Table below has 9 crystals that contain oxygen. Columns: shear modulus, elastic constant C11 and static permittivity. All values calculated with LDA in VASP.

| crystal | structure | shear modulus (GPa) | C11 (GPa) | static relative permittivity |
|---|---|---|---|---|
| ZrO2 | fluorite | 117.0 | 573.5 | 36 |
| SnSiO4 | I4_1md | 103.9 | 449.6 | 23 |
| ScAlO3 | R32 | 111.5 | 399.4 | 15 |
| MgTiO3 | R-3 | 95.1 | 355.4 | 18 |
| MgHf2ZnO6 | R3 | 67.7 | 322.9 | 16 |
| ScZnInO4 | R3m | 56.0 | 268.1 | 13 |
| MgZn2O3 | P3m1 | 43.8 | 233.8 | 8 |
| Li2NbBiO6 | R3 | 33.2 | 173.3 | 19 |
| CaZnO2 | P3m1 | 22.4 | 146.8 | 9 |

ZrO2 has the highest static permittivity in the table, 36. MgZn2O3 has the lowest, 8. Trend: higher static permittivity, higher elastic constant C11. It holds for most rows, not all. Li2NbBiO6 and ScAlO3 go against this. Static permittivity: 19 for Li2NbBiO6, 15 for ScAlO3. Elastic constant C11: 173.3 GPa for Li2NbBiO6, 399.4 GPa for ScAlO3. So Li2NbBiO6 has the higher static permittivity but the lower elastic constant C11.